## Minimum direct gap, surface energy and mean nearest-neighbour distance for a set of films with (100) faces

Each row of the table below is one of 14 films with (100) faces. The columns give the minimum direct gap, surface energy and mean nearest-neighbour distance, which we calculated with PBEsol in Quantum ESPRESSO 7.5.

```
crystal         crystal structure    film  minimum direct gap (eV)  surface energy (J/m²)  mean nearest-neighbour distance (Å)
InAgSe2(100)               P4/nmm   7.9 Å                      0.4                   0.43                               2.5630
LaClO(100)                 P4/nmm   6.1 Å                      4.2                   0.80                               2.5309
La2BiN(100)                P4/nmm   9.5 Å                      0.5                   0.85                               2.5122
CsCuO(100)                   Cmcm  11.8 Å                      0.8                   0.22                               2.1818
BaSrZr2O6(100)              I-42m  11.6 Å                      3.6                   1.17                               2.1371
Ca2SnO4(100)                 Pbam   8.6 Å                      1.8                   1.62                               2.1254
PbO2(100)                    Pbcn   7.6 Å                      0.6                   1.16                               2.1107
Sc2O3(100)                   C2/m  22.6 Å                      3.8                   1.05                               2.0292
Sc3Al2N5(100)                C2/m   8.8 Å                      1.0                   3.07                               1.9927
HfTiO4(100)                  C2/m  15.2 Å                      2.5                   1.05                               1.9406
TiO2(100)                  rutile   6.9 Å                      2.1                   0.92                               1.8673
HfMoO5(100)                Pmn2_1   3.8 Å                      2.7                   0.40                               1.8530
ZrBN2Cl(100)                I-4m2   7.8 Å                      2.5                   0.69                               1.7314
LaNbSi2O8(100)              I-4m2   6.9 Å                      2.7                   0.48                               1.7303
```

The surface energy was highest for Sc3Al2N5(100) at 3.07 J/m² and lowest for CsCuO(100) at 0.22 J/m². Sorting the crystals by surface energy did not put the minimum direct gap in any clear order. A close look at BaSrZr2O6(100) and PbO2(100) was useful. Their surface energy was almost equal, 1.17 J/m² and 1.16 J/m², yet the minimum direct gap was 3.6 eV for BaSrZr2O6(100) and 0.6 eV for PbO2(100).